**Crystals that contain lanthanum: band gap and effective electron mass**

The band gap and effective electron mass of 13 crystals that contain lanthanum were calculated with LDA. The program was VASP. The results are in the table. The crystal structures were relaxed beforehand with PBEsol. The mean atomic mass does not come from the calculations. It is found from the formula alone.

```
crystal    structure  band gap (eV)  electron mass (mₑ)  mean atomic mass (u)
LaScSi2O7         C2            4.6               1.998                    32
LaOF            R-3m            4.2               1.651                    58
LaScBe2O5         Cc            4.2               1.299                    31
NaLaHf2O6      I-42m            3.9               1.181                    61
La2YScO6        Amm2            3.2               0.975                    51
La2ZrZnO6      Fm-3m            1.7               0.674                    53
LaLuSc2O6        R32            3.7               0.673                    50
La2HfZnO6      Fm-3m            1.8               0.667                    62
LaYAl2O6       I-42m            3.6               0.638                    38
Ca2LaNbO6       Pmm2            2.2               0.632                    41
La2AlGaO6       I4/m            3.5               0.603                    47
BaLaBiI8          C2            1.1               0.488                   136
LaAl2BiO6        R32            2.6               0.317                    50
```

- Of all the crystals, LaScSi2O7 has the largest effective electron mass. It is 1.998 mₑ. At the other end stands LaAl2BiO6, with 0.317 mₑ.
- As a rule, the effective electron mass is larger in the crystals whose band gap is larger. The rule is not strict.
- The trend fails for La2AlGaO6 and La2ZrZnO6. Their band gap values are 3.5 eV and 1.7 eV. Their effective electron mass values are 0.603 mₑ and 0.674 mₑ. The effective electron mass of La2AlGaO6 is smaller, although its band gap is larger.
- Now group the crystals. Those that contain aluminium number 3. Their effective electron mass averages 0.519 mₑ, against 1.024 mₑ for the others.